## Computed values of outward shift of the neighbours and defect formation energy for point defects in crystals that contain gallium

UPET calculations with PET-MAD-S 1.6 provided the outward shift of the neighbours and defect formation energy of the 10 point defects in crystals that contain gallium in the table.

| crystal | crystal structure | defect | mean outward shift of neighbours (Å) | defect formation energy (eV) |
|---|---|---|---|---|
| GaIn4AsP4 | R3m | As-on-P antisite (site 3 of 4), cell of 30 atoms | 0.06 | -0.1 |
| AlGaPN | Pmm2 | P vacancy, cell of 31 atoms | -0.24 | 1.4 |
| Al2Ga3InN6 | P3m1 | In-on-Ga antisite (site 2 of 3), cell of 36 atoms | 0.16 | 1.4 |
| AlGaIn5N7 | R3m | N vacancy (site 4 of 7), cell of 41 atoms | -0.08 | 1.1 |
| GaIn2As3 | P3m1 | As-on-Ga antisite, cell of 24 atoms | 0.07 | 1.8 |
| Al5Ga2Sb2As5 | R3m | Sb-on-Al antisite (site 3 of 5), cell of 42 atoms | 0.21 | 2.8 |
| Ga4In3Sb6As | Cm | In vacancy (site 3 of 3), cell of 27 atoms | -0.39 | 2.4 |
| Ga3InSb4 | P-43m | Sb-on-Ga antisite, cell of 32 atoms | 0.20 | 1.6 |
| GaSb | zinc blende | Ga-on-Sb antisite, cell of 32 atoms | -0.21 | 1.6 |
| GaIn3Sb3P | Pmm2 | Sb-on-P antisite, cell of 32 atoms | 0.19 | 0.0 |

The outward shift of the neighbours does not vary in any consistent way with the defect formation energy among these crystals.

Defect energies are stated for neutral defects, with the pure elements as the reservoir for atoms added or removed.